### Table of maximum atomic spin moment and gap between filled and empty levels for point defects in crystals that contain boron

Here you find 9 point defects in crystals that contain boron with their maximum atomic spin moment and gap between filled and empty levels, each calculated with PBE+D3(BJ) in CP2K 2026.2. Before these calculations, another method, PBE, relaxed the structures.

```
crystal   crystal structure                                             defect  max. spin moment of an atom (μB)  gap between filled and empty levels (eV)
GaB5As6                  Cm         As vacancy (site 4 of 6), cell of 35 atoms                              0.72                                      0.00
AlB2N3               Cmc2_1                   N interstitial, cell of 49 atoms                              0.70                                      0.98
Mg2B2O5                 P-1                                           12.5% Ga                              0.70                                      0.06
Al5BP6                   Cm                   H interstitial, cell of 37 atoms                              0.69                                      0.37
B5AsP2N2                 Cm                       As vacancy, cell of 39 atoms                              0.67                                      0.07
LuBO3                  R-3c                         Ge-doped, cell of 30 atoms                              0.60                                      0.73
Na3BN2               P2_1/c                         Ge-doped, cell of 24 atoms                              0.35                                      0.08
B2TeS2               I4_1md                         Sn-doped, cell of 30 atoms                              0.23                                      0.00
GaBAs2                  R3m  Ga-on-As antisite (next to 1 B), cell of 28 atoms                              0.00                                      0.00
```

If you sort by gap between filled and empty levels, the maximum atomic spin moments come out with no clear pattern. The 3 crystals that contain arsenic have a mean gap between filled and empty levels of 0.02 eV. The others average 0.37 eV.